Table of effective electron mass, minimum optical phonon frequency, maximum zone-centre phonon frequency without LO shift and minimum direct gap: crystals of space group I4/mmm that contain oxygen

Each row gives the calculated effective electron mass, minimum optical phonon frequency, maximum zone-centre phonon frequency without LO shift and minimum direct gap of one of 9 crystals of space group I4/mmm that contain oxygen (PBEsol, VASP).

| crystal | electron mass (mₑ) | min. optical phonon at Γ (cm⁻¹) | max. phonon at Γ, no LO shift (cm⁻¹) | minimum direct gap (eV) |
|---|---|---|---|---|
| CaO2 | 1.372 | -100 | 921 | 3.02 |
| Y2MgO4 | 0.510 | -109 | 862 | 3.09 |
| Li2MgTa2O7 | 0.429 | -211 | 854 | 2.64 |
| Ca2PbO4 | 0.422 | -142 | 667 | 1.87 |
| Mg3Zn2O5 | 0.269 | 109 | 608 | 3.10 |
| Sr2Mg3As2O2 | 0.294 | 83 | 465 | 1.29 |
| Ca4P2O | 0.278 | 102 | 463 | 1.38 |
| K2Na2Cl2O | 0.441 | -55 | 419 | 1.17 |
| Rb2K2Br2O | 0.364 | 42 | 261 | 0.95 |

Where the minimum optical phonon frequency is higher, the effective electron mass tends to be smaller. CaO2 goes against this: its minimum optical phonon frequency is higher than that of Li2MgTa2O7 (-100 cm⁻¹ against -211 cm⁻¹), yet its effective electron mass is larger (1.372 mₑ against 0.429 mₑ). K2Na2Cl2O and Ca2PbO4 form one more exception, as K2Na2Cl2O has the higher minimum optical phonon frequency of the two (-55 cm⁻¹ and -142 cm⁻¹) but a larger effective electron mass (0.441 mₑ and 0.422 mₑ). The 3 crystals that contain calcium have a mean effective electron mass of 0.691 mₑ, the others one of 0.385 mₑ.

In the phonon table, negative values mark imaginary frequencies, and any such value means the structure is unstable in this form.